## Table of layer spacing, energy above the bulk and mean nearest-neighbour distance for sheets that contain chlorine

PET-MAD-S 1.6+D3(BJ) calculations in UPET 0.3.1 give the layer spacing, energy above the bulk and mean nearest-neighbour distance of the 8 sheets that contain chlorine listed here.

```
crystal        form  layer spacing (Å)  energy above the bulk (J/m²)  mean nearest-neighbour distance (Å)
TiCdCl6    2 layers             5.8046                           0.2                               2.3817
MgZnCl4    2 layers             5.8397                           0.2                               2.4701
CdCl2      3 layers             5.8451                           0.2                               2.6393
MgCl2      4 layers             5.8573                           0.2                               2.4983
CdBiClO2   2 layers             5.9201                           1.0                               2.2177
CdHgPCl    3 layers             6.9438                           0.3                               2.5330
AgBiAsCl   4 layers             7.2357                           0.8                               2.7112
HfTiN2Cl2  2 layers             8.0120                           0.3                               2.1863
```

At 8.0120 Å, the layer spacing of HfTiN2Cl2 is the largest in the table. At 5.8046 Å, that of TiCdCl6 is the smallest. A higher energy above the bulk tends to go with a larger layer spacing. Exceptions exist. For CdBiClO2, the energy above the bulk is 1.0 J/m² and the layer spacing 5.9201 Å, for HfTiN2Cl2 they are 0.3 J/m² and 8.0120 Å, so the energy above the bulk of CdBiClO2 is higher while its layer spacing is smaller.